Here are 11 crystals of space group P-43m together with their lattice parameter a and band gap. These values are calculated, not measured: the method is PBE+D3, and the program is GPAW 26.7.0. The mean atomic mass is not a result of the calculations. It follows directly from the chemical formula. Keep in mind that PBE+D3 tends to give band gaps that are smaller than measured values.

| crystal | a (Å) | band gap (eV) | mean atomic mass (u) |
|---|---|---|---|
| Ga4As3N | 5.435 | 0.000 | 65 |
| Ga3InAs4 | 5.830 | 0.000 | 78 |
| Ga3InSb4 | 6.269 | 0.000 | 101 |
| ZnHg3S4 | 5.776 | 0.163 | 99 |
| AlIn3N4 | 4.847 | 0.485 | 53 |
| Ga3InN4 | 4.684 | 0.870 | 48 |
| Ga3InP4 | 5.611 | 1.130 | 56 |
| Al3InAs4 | 5.800 | 1.296 | 62 |
| Zn3HgS4 | 5.512 | 1.346 | 66 |
| Zn4SeS3 | 5.449 | 1.874 | 55 |
| Ga3AlN4 | 4.529 | 2.163 | 37 |

In most rows, the mean atomic mass is higher when the lattice parameter a is larger. This is a tendency rather than a strict rule. An exception appears with Ga3InP4 and Ga4As3N. Although Ga3InP4 has the larger lattice parameter a (5.611 Å against 5.435 Å), its mean atomic mass of 56 u is lower than the 65 u of Ga4As3N. Look at ZnHg3S4 next to Al3InAs4: a lattice parameter a of 5.776 Å against 5.800 Å is hardly a difference, but a mean atomic mass of 99 u against 62 u clearly is.